## Computed values of substitution energy and change in volume per atom for point defects in crystals that contain silicon

For 10 point defects in crystals that contain silicon, the substitution energy and change in volume per atom were calculated with SevenNet-0 using SevenNet. The results are collected in the following table.

| crystal | crystal structure | defect | substitution energy (eV) | change in volume (%) |
|---|---|---|---|---|
| Si5Ge7N16 | P1 | O-doped, cell of 28 atoms | -1.511 | 0.380 |
| Si3N4 | I-43d | O-doped, cell of 28 atoms | -1.248 | 0.339 |
| ZrWMo2Si4 | Pmm2 | Ta-doped, cell of 32 atoms | -0.741 | 0.472 |
| CoNiSi4 | P4/mmm | Pt-doped, cell of 24 atoms | -0.094 | 2.487 |
| Zr3Ti2Si3 | P6_3/mcm | Hf-doped, cell of 32 atoms | 0.260 | 1.038 |
| TiNbSi4 | Amm2 | Ta-doped, cell of 30 atoms | 0.438 | 0.192 |
| YRu2Si2 | I4/mmm | Hf-doped, cell of 25 atoms | 0.770 | -1.552 |
| PdPtSi2 | Pmc2_1 | Ga-doped, cell of 32 atoms | 1.425 | 0.820 |
| Si2PbC3 | Imm2 | Ga-doped, cell of 30 atoms | 1.853 | 1.372 |
| Si3GeO8 | C2/m | N-doped, cell of 36 atoms | 4.796 | 0.493 |

Of the crystals in the table, Pt-doped CoNiSi4 has the largest change in volume per atom (2.487 %) and Hf-doped YRu2Si2 the smallest (-1.552 %). Within this set, the substitution energy shows no evident dependence on the change in volume per atom.